For 7 crystals that contain gold, the mean nearest-neighbour distance, Young's modulus and density were calculated with LDA using the unnamed plane-wave code, and the results are collected in the table below. Note the mean atomic mass column: it comes straight from the formula rather than from the calculations.

```
crystal      structure  mean nearest-neighbour distance (Å)  Young's modulus (GPa)  mean atomic mass (u)  density (g/cm³)
NiAuSn8           C222                                2.687                     72                120.53              8.8
Cu3Au4PdSn4       C2/m                                2.655                     97                129.98             12.4
AuPt         CsCl type                                2.730                    103                196.03             20.8
AuPt              R-3m                                2.788                    153                196.03             20.9
CrAuO2            C2/m                                1.982                    158                 70.24             10.5
AuPt           WC type                                2.758                    162                196.03             20.8
MnAlNiAu          Pmmm                                2.613                    196                 84.40             10.9
```

The Young's modulus and the density do not appear to be related in any clear way for these crystals.